### Computed maximum atomic spin moment, maximum shift of a host atom and gap between filled and empty levels for selected point defects in crystals that contain magnesium

We calculated the maximum atomic spin moment, maximum shift of a host atom and gap between filled and empty levels for 12 point defects in crystals that contain magnesium with PBE in VASP. The results are given in the table.

```
crystal     crystal structure                                                                                      defect  max. spin moment of an atom (μB)  max. shift of a host atom (Å)  gap between filled and empty levels (eV)
MgF2                     Imma                                                            F interstitial, cell of 25 atoms                              0.45                          0.939                                      0.63
Mg2VBiO6                 Pnma                                                                 V vacancy, cell of 39 atoms                              0.42                          1.362                                      0.53
MgZnF4                   Cmmm  F vacancy (next to 2 Mg and 1 Zn), −2% biaxial strain in the (001) plane, cell of 23 atoms                              0.27                          0.480                                      0.17
MgZnO2                    R3m                                                                Mg vacancy, cell of 27 atoms                              0.30                          0.252                                      0.00
MgZn4CdO6                  Cm                                                  Zn vacancy (site 2 of 4), cell of 23 atoms                              0.33                          0.182                                      0.00
MgZn2O3                Cmc2_1                                                                Mg vacancy, cell of 23 atoms                              0.34                          0.256                                      0.00
MgZnSn2O6                  R3                                                  Sn vacancy (site 1 of 2), cell of 39 atoms                              0.48                          0.328                                      0.00
Mg2ZnO3                 P-3m1                                                                Zn vacancy, cell of 23 atoms                              0.20                          0.094                                      0.00
MgO                  wurtzite                                                                Mg vacancy, cell of 35 atoms                              0.32                          0.316                                      0.00
MgZn3O4                  Pmm2                                                  Zn vacancy (site 2 of 2), cell of 31 atoms                              0.25                          0.218                                      0.00
MgAlGaO4                 Imma                                                                Al vacancy, cell of 27 atoms                              0.39                          0.278                                      0.00
Mg3Zn2CdO6               P3m1                                                  Mg vacancy (site 2 of 3), cell of 35 atoms                              0.36                          0.365                                      0.00
```

Crystals with a larger gap between filled and empty levels mostly had a larger maximum shift of a host atom as well, though the tendency was not strict. This did not hold for the F interstitial in MgF2 and the V vacancy in Mg2VBiO6. Although the gap between filled and empty levels was larger for the F interstitial in MgF2 (0.63 eV) than for the V vacancy in Mg2VBiO6 (0.53 eV), the maximum shift of a host atom of the F interstitial in MgF2 (0.939 Å) was smaller than that of the V vacancy in Mg2VBiO6 (1.362 Å). At one end of the range stood the V vacancy in Mg2VBiO6, with a maximum shift of a host atom of 1.362 Å, the largest maximum shift of a host atom in the table. At the other end stood the Zn vacancy in Mg2ZnO3, with 0.094 Å.